For 10 crystals that contain iridium, volume per atom and Debye temperature were computed at the HSE06 level using the unnamed code and are summarized in the table.

| crystal | volume per atom (Å³) | elastic Debye temperature (K) |
|---|---|---|
| AlIrO4 (I4_1md) | 9.628 | 634 |
| IrRuO4 (I4_1md) | 10.319 | 539 |
| Ti2Co3Ir3 (R-3m) | 12.797 | 488 |
| NbAl5Ir2 (I4/mmm) | 14.840 | 486 |
| TiMnIrGe (F-43m) | 13.223 | 484 |
| NiIrSi2 (Pmc2_1) | 12.976 | 453 |
| Ir3Ge (I4/mcm) | 14.075 | 370 |
| Co2IrSn3 (Cmmm) | 17.538 | 362 |
| Ta2IrW (Heusler) | 16.305 | 350 |
| IrGe (Pnma) | 15.332 | 275 |

The data show a general trend of Debye temperature falling with increasing volume per atom. NbAl5Ir2 deviates from this trend: its volume per atom (14.840 Å³) exceeds that of NiIrSi2 (12.976 Å³), yet its Debye temperature (486 K) is higher than that of NiIrSi2 (453 K). The volume per atom of Co2IrSn3, 17.538 Å³, is the maximum of the set. The minimum, 9.628 Å³, belongs to AlIrO4.